Formation energy, elastic constant C44 and elastic constant C33, calculated with PET-OMat-S in UPET, for 11 crystals that contain molybdenum. Values are below.

```
crystal      structure  formation energy (eV/atom)  C44 (GPa)  C33 (GPa)
Al6CoCuMo         I4mm                       −0.05         46      140.8
NbMoSi2           R-3m                        0.00         98      143.2
Mo3GeSnC3         P3m1                        0.55         14      183.3
PdPt2Mo3Si3       P3m1                        0.00          6      198.6
Ga3Mo2            P4/m                        0.01         76      210.3
AlIrMo2         P4/mmm                       −0.22        158      261.9
Pt4Mo             I4/m                       −0.30        137      354.6
Ni2Mo           I4/mmm                        0.00        114      367.3
CoMo2           I4/mcm                        0.00        106      369.5
TiMoHN             R3m                       −0.74        120      384.4
Mo3PC2             R32                       −0.11        163      595.5
```

Largest value of formation energy is for Mo3GeSnC3 (0.55 eV/atom). Smallest is for TiMoHN (−0.74 eV/atom). Crystals with a higher elastic constant C44 mostly have a lower formation energy. Not without exceptions. Mo3PC2 and TiMoHN go against this. Elastic constant C44: 163 GPa for Mo3PC2, 120 GPa for TiMoHN. Formation energy: −0.11 eV/atom for Mo3PC2, −0.74 eV/atom for TiMoHN. So Mo3PC2 has the higher elastic constant C44 but the higher formation energy.